This table holds calculated volume per atom, Drude plasma energy and c-axis product of resistivity and mean free path for 13 crystals of space group P4/mmm that contain ruthenium. The method is PBE, the program VASP. The mean atomic mass needs no calculation beyond the formula.

| crystal | volume per atom (Å³) | Drude plasma energy (eV) | mean atomic mass (u) | c-axis product of resistivity and mean free path (×10⁻¹⁶ Ω m²) |
|---|---|---|---|---|
| Co2NiRu | 11.7 | 5.48 | 69 | 6.1 |
| CoRu | 12.2 | 7.81 | 80 | 4.1 |
| NiRu | 12.4 | 7.29 | 80 | 4.5 |
| Ru2SiGe | 13.3 | 5.79 | 76 | 18.1 |
| Al2CuIrRu2 | 13.4 | 5.34 | 85 | 13.4 |
| Al2CuRu | 13.5 | 5.48 | 55 | 12.4 |
| TaCu2Ru | 14.0 | 4.42 | 102 | 19.3 |
| TaAl2Ru3 | 14.4 | 4.73 | 90 | 13.8 |
| PdRu | 14.5 | 7.67 | 104 | 3.4 |
| NbAlRu2 | 14.8 | 3.76 | 81 | 39.7 |
| TiNbRu2 | 15.2 | 4.69 | 86 | 11.2 |
| TiTaRu2 | 15.3 | 4.54 | 108 | 8.3 |
| TaNb2Ru3 | 16.0 | 5.23 | 112 | 8.3 |

At 39.7 ×10⁻¹⁶ Ω m², the c-axis product of resistivity and mean free path of NbAlRu2 is the largest in the table. At 3.4 ×10⁻¹⁶ Ω m², that of PdRu is the smallest. Crystals with a higher Drude plasma energy mostly have a smaller c-axis product of resistivity and mean free path. Exceptions exist. For Ru2SiGe, the Drude plasma energy is 5.79 eV and the c-axis product of resistivity and mean free path 18.1 ×10⁻¹⁶ Ω m², for TiTaRu2 they are 4.54 eV and 8.3 ×10⁻¹⁶ Ω m², so the Drude plasma energy of Ru2SiGe is higher while its c-axis product of resistivity and mean free path is larger. Averaged over the 4 crystals that contain aluminium, the c-axis product of resistivity and mean free path is 19.8 ×10⁻¹⁶ Ω m², against 9.3 ×10⁻¹⁶ Ω m² for the others.